The table below lists the ionisation energy, electron affinity and minimum direct gap of 7 films that contain oxygen, calculated with LDA in CP2K 2026.2. The crystal structures used here had been relaxed beforehand with PBE.

| crystal | crystal structure | film | ionisation energy (eV) | electron affinity (eV) | minimum direct gap (eV) |
|---|---|---|---|---|---|
| Ag2O3(010) | Fdd2 | 9.7 Å | 7.1 | 6.9 | 0.286 |
| SiO2(010) | Cc | 8.8 Å | 6.9 | 5.2 | 1.736 |
| Al2O3(001) | C2/m | 22.0 Å | 6.9 | 4.2 | 2.678 |
| MgCd3O4(010) | Cm | 7.1 Å | 6.2 | 5.2 | 1.035 |
| MgZnO2(11-20) | P3m1 | 4.9 Å | 6.0 | 3.9 | 2.025 |
| La2SO6(001) | C2/c | 16.1 Å | 5.1 | 1.1 | 4.269 |
| MgSn2O3(010) | P2_1/m | 4.0 Å | 5.1 | 2.7 | 2.339 |

Sorting the table by electron affinity shows the minimum direct gap mostly decreasing as the electron affinity increases. Al2O3(001) goes against the trend when set beside MgZnO2(11-20). Its electron affinity is larger, 4.2 eV against 3.9 eV, while its minimum direct gap is larger, 2.678 eV against 2.025 eV. At the two ends of the minimum direct gap range stand La2SO6(001), at the top with 4.269 eV, and Ag2O3(010), at the bottom with 0.286 eV.